**Crystals of space group I-42d that contain selenium: mean nearest-neighbour distance, lattice parameter c and density**

The table lists the mean nearest-neighbour distance, lattice parameter c and density of 10 crystals of space group I-42d that contain selenium, calculated with SevenNet-0 in SevenNet. The mean atomic mass is not a calculated result but follows from the formula.

| crystal | mean atomic mass (u) | mean nearest-neighbour distance (Å) | c (Å) | density (g/cm³) |
|---|---|---|---|---|
| KInSe2 | 78 | 2.792 | 9.412 | 3.825 |
| LiGaSe2 | 59 | 2.481 | 11.021 | 4.016 |
| LiInSe2 | 70 | 2.589 | 11.893 | 4.283 |
| AlCuSe2 | 62 | 2.432 | 11.122 | 4.638 |
| ZnBeSe2 | 58 | 2.320 | 10.787 | 4.725 |
| Ga2GeSe | 73 | 2.492 | 11.520 | 4.915 |
| GaCuSe2 | 73 | 2.439 | 11.244 | 5.346 |
| GaAgSe2 | 84 | 2.515 | 11.237 | 5.396 |
| InAgSe2 | 95 | 2.657 | 12.038 | 5.431 |
| TlCuSe2 | 106 | 2.514 | 12.034 | 6.649 |

In most cases, a crystal with a larger lattice parameter c also has a higher density. Not all crystals follow this. LiInSe2 has a larger lattice parameter c than GaAgSe2 (11.893 Å against 11.237 Å) but a lower density (4.283 g/cm³ against 5.396 g/cm³). InAgSe2 tops the table in lattice parameter c with 12.038 Å, while KInSe2 is at the bottom with 9.412 Å. With 12.038 Å and 12.034 Å, InAgSe2 and TlCuSe2 are close in lattice parameter c, while their density is clearly apart (5.431 g/cm³ and 6.649 g/cm³).